Calculated net spin moments per atom of crystals that contain tungsten

The values in the table were not taken from experiment but calculated with PBEsol in GPAW: they gave the net spin moments per atom of 8 crystals that contain tungsten. Before these calculations, the crystal structures had been relaxed with PBE+D3(BJ). Only the mean atomic mass was independent of the calculations, being fixed by the formula of each crystal.

| crystal | structure | net moment per atom (μB) | mean atomic mass (u) |
|---|---|---|---|
| VWSe2S2 | P-6m2 | 0.101 | 76 |
| VWS4 | P-6m2 | 0.076 | 61 |
| VWS4 | P-3m1 | 0.055 | 61 |
| VW3Se4S4 | P-6m2 | 0.043 | 87 |
| ReWSe4 | P-6m2 | 0.037 | 114 |
| NbReW2Se8 | P3m1 | 0.037 | 107 |
| ReWSe2S2 | P-6m2 | 0.000 | 99 |
| ReWTe2Se2 | P-6m2 | 0.000 | 131 |

- The table showed a tendency for the net spin moment per atom to be smaller in crystals whose mean atomic mass was higher.
- Comparing ReWSe4 with ReWSe2S2 gave a counterexample. The mean atomic mass of ReWSe4, 114 u, was higher than that of ReWSe2S2, 99 u, whereas its net spin moment per atom, 0.037 μB, was larger than the 0.000 μB found for ReWSe2S2.
- The 4 crystals that contain rhenium had a mean net spin moment per atom of 0.018 μB, against 0.069 μB for the rest.